For 14 sheets that contain bismuth, the table reports the ionisation energy, minimum direct gap and electron affinity, computed at the HSE06 level in VASP. Prior to these calculations, all structures had been relaxed using PBE+D3(BJ).

```
crystal                                form  ionisation energy (eV)  minimum direct gap (eV)  electron affinity (eV)
BiI3                               2 layers                   6.960                      3.2                   3.821
BiSb3Te6                       single layer                   5.246                      1.3                   4.132
BiSbTe3                            2 layers                   4.964                      0.7                   4.248
BiSb3Te5Se                         2 layers                   4.881                      0.6                   4.283
Bi2Sb2Te5Se                    single layer                   5.410                      1.4                   4.306
Bi2Te3        parallel, Te over a deeper Te                   5.202                      0.9                   4.325
LiBiCl4                        single layer                   8.170                      4.1                   4.333
Bi3SbTe6                           2 layers                   5.133                      0.8                   4.337
Bi2Te2Se               parallel, Te over Bi                   5.403                      1.0                   4.430
Bi2Sb2Te3Se3                       2 layers                   5.213                      0.7                   4.583
Bi3SbTe3Se3                    single layer                   5.551                      1.3                   4.630
Bi4Te3S3                       single layer                   5.824                      1.3                   4.868
Bi2Se2S                            2 layers                   5.930                      1.0                   4.978
Bi2Se3                             2 layers                   5.888                      0.9                   4.979
```

Of the crystals listed, LiBiCl4 has the highest ionisation energy (8.170 eV) and BiSb3Te5Se the lowest (4.881 eV). Across the table, the minimum direct gap mostly rises with the ionisation energy, though not in every case. The tendency does not hold for Bi2Se3 and BiSb3Te6. Although the ionisation energy of Bi2Se3 is higher (5.888 eV compared with 5.246 eV), its minimum direct gap, 0.9 eV, is smaller than that of BiSb3Te6, 1.3 eV. Separating the 10 crystals that contain tellurium from the others gives mean values of the ionisation energy of 5.283 eV and 6.737 eV, respectively.